## The effective hole mass and band gap of crystals that contain yttrium from calculation

The calculations used r2SCAN as implemented in GPAW. They were carried out for 19 crystals that contain yttrium. The table gives the resulting effective hole mass and band gap. Mean atomic masses come from the formulas alone. No calculation was needed for them.

| crystal | structure | hole mass (mₑ) | band gap (eV) | mean atomic mass (u) |
|---|---|---|---|---|
| LuYSi2O7 | C2/c | 2.58 | 5.380 | 39.28 |
| LuYO3 | Pnma | 1.02 | 5.007 | 62.37 |
| LuYTa2O8 | C2 | 1.86 | 4.586 | 62.81 |
| LuYO3 | R-3c | 0.92 | 3.692 | 62.37 |
| Y12SiO20 | I23 | 1.74 | 3.472 | 42.88 |
| YNbO4 | P2_1 | 1.84 | 3.376 | 40.97 |
| YSc3Al2N6 | Cm | 0.94 | 2.736 | 30.15 |
| Y2AlBN4 | Cm | 1.85 | 2.169 | 33.95 |
| NaLiY2Se4 | Cm | 0.47 | 1.787 | 65.45 |
| LaLu2YO6 | P4/mmm | 0.89 | 1.473 | 67.38 |
| Y2Sc3Al3N8 | Cm | 1.02 | 1.286 | 31.61 |
| Y5InN6 | P2/m | 0.45 | 1.079 | 53.62 |
| YIn4N5 | I4/m | 0.57 | 0.910 | 61.82 |
| YSc4Al2N7 | Cm | 0.55 | 0.859 | 30.05 |
| YTi2CuO6 | Pmn2_1 | 4.30 | 0.768 | 34.42 |
| Y3Sc2AlN6 | Cm | 0.47 | 0.729 | 38.97 |
| YScAl2N4 | P4mm | 0.39 | 0.642 | 30.48 |
| YSc2N3 | C2/c | 0.37 | 0.450 | 36.81 |
| YSc2N3 | P2/m | 0.36 | 0.408 | 36.81 |

Crystals with a larger band gap mostly have a larger effective hole mass as well. LuYO3 (R-3c) and YTi2CuO6 go against this tendency. LuYO3 (R-3c) has the larger band gap, 3.692 eV against 0.768 eV. Yet its effective hole mass is smaller, 0.92 mₑ against 4.30 mₑ.

Split the table into the 8 crystals that contain oxygen and the others. The mean effective hole mass is 1.89 mₑ in the first group. It is 0.68 mₑ in the second. The largest effective hole mass in the table belongs to YTi2CuO6, with 4.30 mₑ. The smallest belongs to YSc2N3 (P2/m), with 0.36 mₑ.

These calculations do not show whether every crystal here can be made. Some of them exist only on paper.